We calculated the density of states near the Fermi level and Fermi velocity of 12 crystals that contain copper with revTPSS, using VASP, and collect the results here. We took the structures as relaxed with r2SCAN and did not relax them again.

```
crystal   structure  DOS within 0.2 eV of the Fermi level (states/eV per atom)  mean Fermi velocity (×10⁵ m/s)
CuIr           R-3m                                                      1.168                            3.71
Ti2AlCu        Cmmm                                                      1.029                            3.03
CoCuRhIr       P3m1                                                      0.894                            3.69
AlCoCuIr       P3m1                                                      0.869                            2.55
MgCuO2          R3m                                                      0.726                            1.92
TiCu         P4/nmm                                                      0.617                            3.82
Al2CuRh        P4mm                                                      0.408                            4.92
InCu      CsCl type                                                      0.405                           10.55
Al2CuIr        P4mm                                                      0.405                            4.26
CuRh2Sn     Heusler                                                      0.396                            5.16
GaCuS2         R-3m                                                      0.330                            4.00
Al2CuPt        P4mm                                                      0.327                            8.03
```

In general, crystals with a higher Fermi velocity have a lower density of states near the Fermi level, although the relation is only approximate. One exception is CuIr, with a Fermi velocity of 3.71 ×10⁵ m/s and a density of states near the Fermi level of 1.168 states/eV per atom, compared with MgCuO2, with a Fermi velocity of 1.92 ×10⁵ m/s and a density of states near the Fermi level of 0.726 states/eV per atom. Its Fermi velocity is higher, but its density of states near the Fermi level is higher. Of all the crystals listed, CuIr has the highest density of states near the Fermi level (1.168 states/eV per atom) and Al2CuPt the lowest (0.327 states/eV per atom). The mean density of states near the Fermi level is 0.834 states/eV per atom for the 4 crystals that contain iridium and 0.530 states/eV per atom for all others.